The following table collects calculated longitudinal speed of sound and Debye temperature for 15 crystals of three elements. We obtain them with optB86b-vdW in VASP. Unlike the other columns, the mean atomic mass comes from the formula alone, not from the calculations.

\begin{tabular}{lrrrr}
\hline
crystal & structure & mean atomic mass (u) & longitudinal speed of sound (km/s) & elastic Debye temperature (K) \\
\hline
ZrTaC2 & P4/mmm & 74.0 & 7.33 & 642.3 \\
AlRu2Si & P4/mmm & 64.3 & 6.96 & 542.6 \\
GaAgTe2 & P-4m2 & 108.2 & 3.31 & 166.3 \\
Sc3AlN4 & P-43m & 27.2 & 8.08 & 536.3 \\
Sc4Al3Ru & Im-3m & 45.2 & 6.48 & 465.8 \\
MgZnO2 & P3m1 & 30.4 & 6.66 & 468.1 \\
YScN2 & P4/mmm & 40.5 & 8.45 & 725.6 \\
Pb2SeS & R-3m & 131.4 & 3.51 & 216.1 \\
ZrRu3C & Pm-3m & 81.3 & 7.04 & 563.9 \\
ScAl3N4 & P-43m & 22.7 & 9.38 & 732.4 \\
BaSnO3 & cubic perovskite & 60.8 & 6.21 & 499.9 \\
MoSiGe & P3\_212 & 65.6 & 6.85 & 553.0 \\
GaAgSe2 & P-4m2 & 83.9 & 3.70 & 192.2 \\
ScAlN2 & P-4m2 & 25.0 & 8.56 & 604.5 \\
In4PN3 & P-43m & 66.5 & 5.07 & 325.9 \\
\hline
\end{tabular}

- The lowest Debye temperature belongs to GaAgTe2 (166.3 K), the highest Debye temperature to ScAl3N4 (732.4 K).
- When we move to crystals whose longitudinal speed of sound is higher, the Debye temperature mostly becomes higher too.
- Compare Sc3AlN4 with ZrRu3C: the longitudinal speed of sound is 8.08 km/s for Sc3AlN4 and 7.04 km/s for ZrRu3C, while the Debye temperature is 536.3 K and 563.9 K. So the crystal with the higher longitudinal speed of sound here has the lower Debye temperature.
- The mean Debye temperature is 612.9 K among the 5 crystals that contain scandium, compared with 417.0 K among the others.